Formation energy, minimum direct gap, effective electron mass and effective hole mass of crystals of three elements

For 8 crystals of three elements we have calculated the formation energy, minimum direct gap, effective electron mass and effective hole mass with rVV10, and the runs were done in the unnamed code. The results are tabulated below.

| crystal | structure | formation energy (eV/atom) | minimum direct gap (eV) | electron mass (mₑ) | hole mass (mₑ) |
|---|---|---|---|---|---|
| Sc2Ge2S5 | P-3m1 | −1.28 | 1.1 | 0.4 | 0.593 |
| SnPbBr4 | P4/nmm | −0.99 | 1.6 | 0.3 | 1.046 |
| SnPb2I6 | P-3m1 | −0.96 | 1.8 | 0.3 | 0.670 |
| MgSnS2 | P4/nmm | −0.84 | 1.0 | 0.5 | 1.198 |
| GaInS2 | P6_3mc | −0.65 | 0.6 | 0.1 | 0.217 |
| SnHCl2 | P2_1/c | −0.62 | 2.8 | 1.4 | 1.817 |
| Mo4Te7Se | Pm | −0.22 | 0.8 | 0.6 | 1.758 |
| H2Se6C7 | P-1 | 0.46 | 0.9 | 2.3 | 1.201 |

- Taken across the table, the crystals with the higher formation energy mostly show the larger effective electron mass too.
- Compare GaInS2 and Sc2Ge2S5. Although GaInS2 has the higher formation energy (−0.65 eV/atom, with −1.28 eV/atom for Sc2Ge2S5), its effective electron mass is smaller, at 0.1 mₑ against 0.4 mₑ.
- For formation energy, the extremes are H2Se6C7 at 0.46 eV/atom and Sc2Ge2S5 at −1.28 eV/atom, the former being the highest and the latter the lowest in the set.